The elastic constant C44, minimum optical phonon frequency and bulk modulus shown here for 16 crystals of four elements were obtained by calculation, with PET-OMat-S as the method and UPET 0.3.1 as the program.

| crystal | structure | C44 (GPa) | min. optical phonon at Γ (cm⁻¹) | bulk modulus (GPa) |
|---|---|---|---|---|
| ZrTi2CN2 | P3m1 | 166.59 | 146.1 | 248.5 |
| TiMn2MoO6 | R3 | 37.08 | 143.7 | 147.0 |
| AlInB2N4 | P-4m2 | 146.36 | 132.0 | 224.3 |
| NbCr2MoN2 | P4mm | 106.20 | 128.7 | 291.4 |
| CdCo2SnO6 | R3 | 76.09 | 102.6 | 152.2 |
| Al3NiCuIr | P4mm | 106.48 | 99.4 | 160.0 |
| TiMoCS | P-6m2 | 105.26 | 89.4 | 193.1 |
| Hf6AlBSb | P-6 | 89.14 | 85.5 | 121.0 |
| TaNbCN | R-3m | 134.17 | 71.4 | 292.8 |
| SrGaNi2Si | I4mm | 28.37 | 71.0 | 63.3 |
| NiPd2IrGe2 | P-4m2 | 26.51 | 63.0 | 161.5 |
| Co2Cu2AsP | P4mm | 13.30 | 62.4 | 156.0 |
| Nb4Co4NiRu | P4/mmm | 64.20 | 56.7 | 188.4 |
| Al2CuAsTe2 | I-4m2 | 36.56 | 54.4 | 56.3 |
| HfTi3AlN3 | P-6m2 | 138.14 | 49.5 | 184.8 |
| MgZn3Cd3Se7 | R3m | 16.54 | 21.7 | 47.9 |

Of all the crystals listed, ZrTi2CN2 has the highest elastic constant C44 (166.59 GPa) and Co2Cu2AsP the lowest (13.30 GPa). If we compare the bulk modulus with the elastic constant C44, we find that the two rise together for the most part. NiPd2IrGe2 does not fit this tendency: its bulk modulus is higher than that of Hf6AlBSb (161.5 GPa against 121.0 GPa), yet its elastic constant C44 is lower (26.51 GPa against 89.14 GPa). Another case runs against the tendency. Co2Cu2AsP has a higher bulk modulus than Al2CuAsTe2, 156.0 GPa compared with 56.3 GPa, but its elastic constant C44 of 13.30 GPa is lower than the 36.56 GPa found for Al2CuAsTe2. The 5 crystals that contain nitrogen have a mean elastic constant C44 of 138.29 GPa, the others one of 54.50 GPa. A calculation of this kind does not establish that each crystal can be made, and some of these are known only on paper.